Calculated formation energy, elastic constant C11 and Young's modulus: crystals that contain yttrium

The formation energy, elastic constant C11 and Young's modulus in the following table are calculated values. They were obtained with SevenNet-l3i5 in SevenNet for 10 crystals that contain yttrium.

```
crystal          structure  formation energy (eV/atom)  C11 (GPa)  Young's modulus (GPa)
NaYSi2O6            P4/mmm                     −2.6706     325.23                    307
YAlO3     cubic perovskite                     −3.1935     336.07                    306
YAlO3                  R32                     −3.0800     291.03                    186
LuYO3                 P3m1                     −3.5438     251.26                     98
Y4PSe3               Pm-3m                     −1.7766     190.57                     86
Y4PTe3               Pm-3m                     −1.3596     149.50                     63
YSe              rock salt                     −1.7650     177.54                     63
Y6Al2C               Fm-3m                     −0.3725      72.92                     49
Y4Sb2S3              P-6m2                     −1.4738      69.32                     45
YGaTl                P-62m                     −0.4093      82.61                     33
```

In most cases, the crystals whose Young's modulus is higher are also those whose elastic constant C11 is higher. One exception is NaYSi2O6, whose Young's modulus of 307 GPa is higher than the 306 GPa of YAlO3 (cubic perovskite), whilst its elastic constant C11, 325.23 GPa, is lower than 336.07 GPa. The highest elastic constant C11 in the table belongs to YAlO3 (cubic perovskite) and the lowest elastic constant C11 to Y4Sb2S3.